The following data cover 14 point defects in crystals that contain niobium. For each crystal they give the defect formation energy and density of states near the Fermi level, calculated with LDA in GPAW.

```json
[
  {"crystal": "TiNbCo4", "crystal structure": "F-43m", "defect": "Ti-on-Nb antisite, cell of 24 atoms", "defect formation energy (eV)": -0.446, "DOS within 0.4 eV of the Fermi level (states/eV per atom)": 1.398},
  {"crystal": "TiNbAlC", "crystal structure": "P-3m1", "defect": "H interstitial, cell of 33 atoms", "defect formation energy (eV)": -0.275, "DOS within 0.4 eV of the Fermi level (states/eV per atom)": 0.318},
  {"crystal": "TaNbVN3", "crystal structure": "P3m1", "defect": "V-on-Ta antisite, cell of 24 atoms", "defect formation energy (eV)": 0.193, "DOS within 0.4 eV of the Fermi level (states/eV per atom)": 0.165},
  {"crystal": "Ta3Nb2C5", "crystal structure": "C2/m", "defect": "C vacancy (site 2 of 3), cell of 29 atoms", "defect formation energy (eV)": 0.489, "DOS within 0.4 eV of the Fermi level (states/eV per atom)": 0.345},
  {"crystal": "TaNbWC3", "crystal structure": "I4mm", "defect": "W-on-Ta antisite, cell of 30 atoms", "defect formation energy (eV)": 1.650, "DOS within 0.4 eV of the Fermi level (states/eV per atom)": 0.383},
  {"crystal": "NbPt2Si3", "crystal structure": "Pmc2_1", "defect": "Nb-on-Pt antisite (5-fold site), cell of 24 atoms", "defect formation energy (eV)": 2.329, "DOS within 0.4 eV of the Fermi level (states/eV per atom)": 0.349},
  {"crystal": "NbReB4", "crystal structure": "P-6m2", "defect": "B vacancy (site 1 of 6), cell of 47 atoms", "defect formation energy (eV)": 2.354, "DOS within 0.4 eV of the Fermi level (states/eV per atom)": 0.323},
  {"crystal": "NbWS4", "crystal structure": "–", "defect": "S vacancy (next to 2 Nb and 1 W), sheet, cell of 35 atoms", "defect formation energy (eV)": 3.086, "DOS within 0.4 eV of the Fermi level (states/eV per atom)": 0.457},
  {"crystal": "NbSi2", "crystal structure": "I4/mmm", "defect": "Si vacancy, cell of 26 atoms", "defect formation energy (eV)": 3.202, "DOS within 0.4 eV of the Fermi level (states/eV per atom)": 0.422},
  {"crystal": "TaNbN2", "crystal structure": "P-6m2", "defect": "Nb vacancy, cell of 35 atoms", "defect formation energy (eV)": 4.111, "DOS within 0.4 eV of the Fermi level (states/eV per atom)": 0.215},
  {"crystal": "HfNbCN", "crystal structure": "R3m", "defect": "Hf vacancy, cell of 27 atoms", "defect formation energy (eV)": 4.663, "DOS within 0.4 eV of the Fermi level (states/eV per atom)": 0.259},
  {"crystal": "TaNbRu6", "crystal structure": "P4/mmm", "defect": "Ta vacancy, cell of 31 atoms", "defect formation energy (eV)": 4.904, "DOS within 0.4 eV of the Fermi level (states/eV per atom)": 1.173},
  {"crystal": "NbW2C2N", "crystal structure": "P3m1", "defect": "W vacancy (next to 3 C and 3 N), cell of 23 atoms", "defect formation energy (eV)": 5.792, "DOS within 0.4 eV of the Fermi level (states/eV per atom)": 0.374},
  {"crystal": "TiNbO4", "crystal structure": "P-42_1m", "defect": "O vacancy (next to 1 Nb and 2 Ti), cell of 23 atoms", "defect formation energy (eV)": 6.548, "DOS within 0.4 eV of the Fermi level (states/eV per atom)": 0.592}
]
```

Across the table, the defect formation energy is highest for the O vacancy in TiNbO4 and lowest for the Ti-on-Nb antisite in TiNbCo4. The two values are 6.548 eV and -0.446 eV. Within this table, the density of states near the Fermi level and the defect formation energy show no evident correlation. Only neutral defects are treated. The reference for the exchanged atoms is the pure elements.